Calculated mean nearest-neighbour distance and density of crystals that contain bismuth

For 21 crystals that contain bismuth, the mean nearest-neighbour distance and density were determined by calculation. The method was MACE-MPA-0+D3(BJ) and the code was MACE. Values of the mean atomic mass are derived from the formula rather than from the calculations.

| crystal | structure | mean atomic mass (u) | mean nearest-neighbour distance (Å) | density (g/cm³) |
|---|---|---|---|---|
| Zn3Bi2S2Cl8 | C2/m | 64 | 2.544 | 4.492 |
| BiI3 | R-3 | 147 | 3.079 | 5.894 |
| BaSrMg4Bi4 | P-3m1 | 116 | 3.037 | 5.983 |
| BiSb3Te3S3 | Cm | 105 | 2.879 | 6.215 |
| BaNaZrBiO6 | P4_2/mmc | 56 | 2.267 | 6.219 |
| CdBiS2Br | C2/m | 93 | 2.661 | 6.247 |
| LaBiS2O | P4/nmm | 86 | 2.523 | 6.373 |
| LiBiSe2 | P4mm | 93 | 2.710 | 6.395 |
| ScBiSb2Te6 | Pm | 126 | 2.954 | 6.642 |
| Bi2Sb6Te6Se5S | Pm | 117 | 2.923 | 6.647 |
| KLiBi2O6 | R32 | 56 | 2.155 | 6.745 |
| ScBiO3 | R3m | 60 | 2.065 | 6.793 |
| NbBiO4 | Pnna | 61 | 1.972 | 7.119 |
| Ta2InBiSe8 | P2 | 110 | 2.624 | 7.373 |
| Bi2Se2S | R-3m | 122 | 2.881 | 7.415 |
| BiSbO4 | Cmmm | 66 | 2.060 | 7.548 |
| KTaAlBiO6 | P4mm | 55 | 2.067 | 7.610 |
| BiTe | P-3m1 | 168 | 3.100 | 8.178 |
| Bi2TeO6 | Cmce | 71 | 2.090 | 8.587 |
| TaBiO4 | Cmmm | 76 | 2.051 | 8.764 |
| YPtBi | half-Heusler | 164 | 2.881 | 11.112 |

Of the crystals considered, BiTe has the largest mean nearest-neighbour distance, at 3.100 Å, whereas NbBiO4 has the smallest, at 1.972 Å. A larger mean nearest-neighbour distance is, for the most part, accompanied by a higher mean atomic mass.

One exception is BaNaZrBiO6 relative to TaBiO4. The mean nearest-neighbour distance is 2.267 Å for BaNaZrBiO6 and 2.051 Å for TaBiO4, but the mean atomic mass of BaNaZrBiO6, 56 u, is lower than the 76 u of TaBiO4. Bi2Sb6Te6Se5S and YPtBi have nearly the same mean nearest-neighbour distance (2.923 Å and 2.881 Å) but clearly different values of the mean atomic mass (117 u and 164 u).